What follows is a table of 11 crystals that contain aluminium. The densities of states near the Fermi level in it were calculated at the revTPSS level with VASP 6.6.1. Before these calculations, the structures had been relaxed with a different method, r2SCAN. Unlike the other columns, the mean atomic mass is simply worked out from the formula.

| crystal | mean atomic mass (u) | DOS within 0.2 eV of the Fermi level (states/eV per atom) |
|---|---|---|
| TiAlCN (R3m) | 25.22 | 0.06 |
| NbAl5Ir2 (I4/mmm) | 76.53 | 0.13 |
| AlCu (C2/m) | 45.26 | 0.21 |
| TaAl2W3Mo2 (C2) | 122.29 | 0.31 |
| AlPd6BBi (P-6) | 98.37 | 0.31 |
| Al5Ni3CuIr (P4mm) | 56.68 | 0.31 |
| Al5Ni3CuRu (P4mm) | 47.56 | 0.32 |
| AlRuBi2O6 (R-3) | 64.20 | 0.42 |
| BaNbAl2O6 (I-42m) | 38.02 | 0.53 |
| AlCoCuW (P4mm) | 83.33 | 0.54 |
| AlRu2BiO6 (R3) | 53.41 | 0.85 |

There is no clear trend linking mean atomic mass and density of states near the Fermi level among the entries here. In this set, AlRu2BiO6 has the highest density of states near the Fermi level, 0.85 states/eV per atom, and TiAlCN the lowest, 0.06 states/eV per atom. A word of caution: this kind of calculation says nothing about whether each crystal can actually be made, and some are known only on paper.